The table lists the volume per atom and maximum zone-centre phonon frequency without LO shift of 7 crystals that contain titanium. All values were calculated with PBEsol in GPAW.

```json
[
  {"crystal": "TiH2", "structure": "I4/mmm", "volume per atom (Å³)": 6.957, "max. phonon at Γ, no LO shift (cm⁻¹)": 1378.61},
  {"crystal": "SrTi2PbO6", "structure": "P4mm", "volume per atom (Å³)": 12.120, "max. phonon at Γ, no LO shift (cm⁻¹)": 776.29},
  {"crystal": "TiGeC2", "structure": "P6_3mc", "volume per atom (Å³)": 12.546, "max. phonon at Γ, no LO shift (cm⁻¹)": 754.24},
  {"crystal": "TiNb4AlC2", "structure": "P-6m2", "volume per atom (Å³)": 14.528, "max. phonon at Γ, no LO shift (cm⁻¹)": 646.63},
  {"crystal": "Ti2AlGa", "structure": "Cmmm", "volume per atom (Å³)": 15.494, "max. phonon at Γ, no LO shift (cm⁻¹)": 346.56},
  {"crystal": "Ti2AlRu", "structure": "P4/mmm", "volume per atom (Å³)": 14.905, "max. phonon at Γ, no LO shift (cm⁻¹)": 321.10},
  {"crystal": "TiPtGe", "structure": "half-Heusler", "volume per atom (Å³)": 17.294, "max. phonon at Γ, no LO shift (cm⁻¹)": 248.91}
]
```

In most cases, the volume per atom is smaller where the maximum zone-centre phonon frequency without LO shift is higher. This is a tendency, not a rule. One exception is Ti2AlGa. It has a higher maximum zone-centre phonon frequency without LO shift than Ti2AlRu (346.56 cm⁻¹ against 321.10 cm⁻¹), but its volume per atom is larger (15.494 Å³ against 14.905 Å³). TiPtGe has the largest volume per atom in the table, 17.294 Å³. TiH2 has the smallest volume per atom, 6.957 Å³.